### Volume per atom and band gap for crystals of space group P3m1 that contain sulfur, as calculated

Calculations with PBEsol in VASP give the volume per atom and band gap for the 9 crystals of space group P3m1 that contain sulfur in the table below.

```
crystal      volume per atom (Å³)  band gap (eV)
Ge2SnS3                      20.7            0.2
Mg5PbS6                      24.1            1.5
CdHg4S5                      25.4            0.0
Cd2Hg2SeS3                   26.0            0.0
Hg8Se3S5                     26.8            0.0
Hg3Se2S                      27.9            0.0
Mg2Hg4Te3S3                  28.9            0.0
HgPb2TeS2                    30.1            0.0
Pb6Te3Se2S                   39.2            0.5
```

The band gap and the volume per atom do not appear to be related in any clear way here.